Table of gap between filled and empty levels and maximum atomic spin moment: point defects in crystals that contain oxygen

Calculated with PBE+D3(BJ) in CP2K: gap between filled and empty levels and maximum atomic spin moment of 7 point defects in crystals that contain oxygen. Structures come from an earlier relaxation with PBEsol.

```
crystal    crystal structure                                                                  defect  gap between filled and empty levels (eV)  max. spin moment of an atom (μB)
AlGa2InO6                 R3                                              Cd-doped, cell of 40 atoms                                      0.00                             0.123
Mg2SiO4                P-3m1                                                                 6.25% N                                      0.80                             0.849
MgZnO2                  R-3m  Mg vacancy, +2.4% biaxial strain in the (0001) plane, cell of 27 atoms                                      0.00                             0.202
SiGeO4                    C2                                              Bi-doped, cell of 36 atoms                                      0.53                             0.240
AlAsN2O                   Cc                                              Cd-doped, cell of 30 atoms                                      0.04                             0.337
ZnAl4CdO8              F-43m                                     Cd-on-Al antisite, cell of 28 atoms                                      0.00                             0.160
AlGaO3                    Cc                                               N-doped, cell of 40 atoms                                      1.20                             0.941
```

Mostly, the maximum atomic spin moment is larger in crystals whose gap between filled and empty levels is larger. Against the trend, Bi-doped SiGeO4 has a larger gap between filled and empty levels than Cd-doped AlAsN2O, 0.53 eV against 0.04 eV, and a maximum atomic spin moment that is smaller, 0.240 μB against 0.337 μB.